Calculated Poisson's ratio and formation energy for crystals that contain gold

Listed here are the Poisson's ratio and formation energy of 12 crystals that contain gold. All values were obtained from PBEsol calculations run in VASP.

| crystal | Poisson's ratio | formation energy (eV/atom) |
|---|---|---|
| MnAu3 (Cu3Au type) | 0.420 | 0.024 |
| Au2HgSiTe4 (I-42m) | 0.369 | −0.026 |
| InAuTe (P6_3/mmc) | 0.379 | −0.049 |
| Ag2AuPd (Pmm2) | 0.369 | −0.073 |
| InNi2AuBi (P3m1) | 0.354 | −0.077 |
| Cd3Au (Cu3Au type) | 0.431 | −0.090 |
| AuPd2Bi (Heusler) | 0.416 | −0.206 |
| In2Au (antifluorite) | 0.358 | −0.251 |
| Li3Au (Fm-3m) | 0.367 | −0.372 |
| Zr3Au (Pm-3n) | 0.300 | −0.394 |
| K4AgAuAs2 (C2/m) | 0.285 | −0.431 |
| Ba2AuPtAs2 (P-6m2) | 0.289 | −0.966 |

Where a crystal has a higher formation energy than another, its Poisson's ratio is in most cases higher as well. An exception is found for Au2HgSiTe4 and Cd3Au: Au2HgSiTe4 has the higher formation energy of the two (−0.026 eV/atom against −0.090 eV/atom), yet its Poisson's ratio is lower (0.369 against 0.431). The same is seen when Ag2AuPd is compared with AuPd2Bi. Although the formation energy of Ag2AuPd is higher (−0.073 eV/atom vs. −0.206 eV/atom), the Poisson's ratio of Ag2AuPd is lower, at 0.369 compared with 0.416 for AuPd2Bi. Of all entries, MnAu3 has the highest formation energy, at 0.024 eV/atom, while Ba2AuPtAs2 has the lowest formation energy, at −0.966 eV/atom.